### Table of shear modulus, Poisson's ratio and volume per atom for crystals that contain molybdenum

For each of 17 crystals that contain molybdenum, the table gives the shear modulus, Poisson's ratio and volume per atom as calculated with PET-OMAD-S in UPET.

```
crystal              shear modulus (GPa)  Poisson's ratio  volume per atom (Å³)
NbW2Mo (C2/m)                       92.8           0.3354                  16.0
NbMo2 (Fmmm)                        75.5           0.3474                  16.0
MoAsP (Cmc2_1)                      96.3           0.2556                  15.5
NbRuMo2 (F-43m)                     86.7           0.3439                  15.3
IrMoGe2 (P2_1)                      73.7           0.3228                  14.8
Ti4NbW2MoSi8 (Amm2)                 70.6           0.3185                  14.6
SrMo2PbO8 (I-4)                     28.2           0.3207                  14.5
Ba2CaMoO6 (I4/m)                    51.1           0.3083                  14.5
WMoSi2Ge2 (Cm)                     146.9           0.1962                  14.1
HfMo2Si6 (C222)                    119.3           0.2234                  14.0
Nb2WMoSi8 (Cmm2)                   132.7           0.2062                  13.9
WMoO6 (R-3m)                       118.9           0.2746                  13.7
WMoO6 (P2_1)                        45.7           0.2120                  13.7
WMoSi4 (Cmme)                      163.4           0.1893                  13.3
Na2HfMoO6 (R3)                      62.3           0.2835                  12.0
NbMoB4 (Immm)                      178.1           0.2321                   8.9
TiMo2B6 (R-3m)                     175.5           0.2143                   8.5
```

Similar volume per atom does not imply similar Poisson's ratio: Nb2WMoSi8 and WMoO6 (R-3m) have values of volume per atom of 13.9 Å³ and 13.7 Å³, yet values of Poisson's ratio of 0.2062 and 0.2746. The table shows a broad positive relation between volume per atom and Poisson's ratio: a larger volume per atom usually accompanies a higher Poisson's ratio. Counter to this, WMoSi2Ge2 combines a larger volume per atom than Na2HfMoO6 (14.1 Å³ against 12.0 Å³) with a lower Poisson's ratio (0.1962 against 0.2835).